Using HSE06 in VASP, we calculated the gap between filled and empty levels and maximum atomic spin moment of 12 point defects in crystals that contain gallium, and the results are collected in the table below. The crystal structures had already been relaxed with PBEsol before these calculations were made.

\begin{tabular}{lrrrr}
\hline
crystal & crystal structure & defect & gap between filled and empty levels (eV) & max. spin moment of an atom (μB) \\
\hline
GaS & – & Br-doped, sheet, cell of 36 atoms & 0.3 & 0.120 \\
GaInCu2O4 & P-3m1 & Hg-doped, cell of 32 atoms & 0.0 & 0.121 \\
Al5GaN6 & P31m & 6.67\% Cd & 0.0 & 0.178 \\
GaTe & – & Te-on-Ga antisite (site 2 of 3), sheet, cell of 36 atoms & 0.8 & 0.204 \\
GaAl3N4 & P-43m & Si-doped, cell of 32 atoms & 0.0 & 0.217 \\
GaAlP2 & R3m & Sn-doped, +4.5\% biaxial strain in the (0001) plane, cell of 28 atoms & 0.5 & 0.309 \\
AlGaIn2O6 & P-6m2 & 25\% Mg & 0.0 & 0.374 \\
Al3GaO6 & R3 & 16.7\% Sn & 0.2 & 0.393 \\
ScZnGaO4 & R3m & Ga vacancy, cell of 27 atoms & 0.1 & 0.402 \\
Ga2In3N5 & R3m & In vacancy (site 3 of 3), cell of 29 atoms & 0.3 & 0.554 \\
Al3Ga2InN6 & P3m1 & Ga vacancy (site 1 of 2), cell of 35 atoms & 0.0 & 0.597 \\
AlGa4InN6 & P3m1 & 8.33\% Fe & 2.3 & 4.029 \\
\hline
\end{tabular}

Of all the crystals here, AlGa4InN6 with 8.33% Fe has the largest maximum atomic spin moment, at 4.029 μB, and Br-doped GaS the smallest maximum atomic spin moment, at 0.120 μB. As far as this table goes, the maximum atomic spin moment and the gap between filled and empty levels seem to be unrelated.